Computed mean nearest-neighbour distances across crystals of space group Fm-3m

Here we compare mean nearest-neighbour distances for 13 crystals of space group Fm-3m. The values come from calculations with LDA, run in VASP. The calculations do not give the mean atomic mass. It follows directly from the formula.

```
crystal    mean atomic mass (u)  mean nearest-neighbour distance (Å)
WPb3O6                    90.14                                 2.17
InCu7                     69.96                                 2.58
Cs2InTlF6                 69.90                                 2.35
Na3Sb                     47.68                                 3.17
K2TaNbO6                  44.80                                 2.14
La2TiRuO6                 52.28                                 2.08
BaLaFe2O6                 48.39                                 2.07
K2TeCl6                   46.50                                 2.73
HfCoF6                    43.93                                 1.97
Sr2TiSnO6                 43.78                                 2.11
LiMg3                     19.96                                 2.98
InPt7                    185.05                                 2.78
Sr2HfSnO6                 56.84                                 2.19
```

Compare mean nearest-neighbour distance with mean atomic mass. No clear pattern emerges in this table. At the top of the range is Na3Sb, with the largest mean nearest-neighbour distance: 3.17 Å. At the bottom is HfCoF6, with 1.97 Å.